### Films that contain indium: ionisation energy, mean nearest-neighbour distance and electron affinity

Each row gives the ionisation energy, mean nearest-neighbour distance and electron affinity of one of 8 films that contain indium, as calculated with r2SCAN in VASP.

| crystal | crystal structure | film | ionisation energy (eV) | mean nearest-neighbour distance (Å) | electron affinity (eV) |
|---|---|---|---|---|---|
| GaInAsN(11-20) | P3m1 | 5.6 Å | 5.335 | 2.074 | 4.61 |
| In2O3(010) | Pbcn | 8.3 Å | 6.518 | 2.106 | 5.75 |
| Al3In2P5(11-20) | R3m | 6.0 Å | 5.692 | 2.390 | 4.81 |
| GaIn2Sb2As(010) | Imm2 | 19.9 Å | 4.640 | 2.629 | 4.51 |
| CuInS2(110) | I-42d | 5.8 Å | 5.329 | 2.286 | 4.12 |
| ScInO3(11-20) | R3m | 6.8 Å | 6.325 | 2.021 | 3.44 |
| AlIn2As2P(010) | Imm2 | 12.5 Å | 5.205 | 2.491 | 3.78 |
| Ga2In2SbAs3(010) | Cm | 6.3 Å | 5.095 | 2.534 | 4.60 |

- Mean nearest-neighbour distance and ionisation energy tend to move in opposite directions in this table.
- The tendency fails for In2O3(010) and GaInAsN(11-20). Although In2O3(010) has the larger mean nearest-neighbour distance (2.106 Å against 2.074 Å), its ionisation energy is higher (6.518 eV against 5.335 eV).
- Of all entries, In2O3(010) has the highest ionisation energy, at 6.518 eV, and GaIn2Sb2As(010) the lowest, at 4.640 eV.
- The mean ionisation energy is 5.069 eV among the 4 crystals that contain arsenic and 5.966 eV among the rest.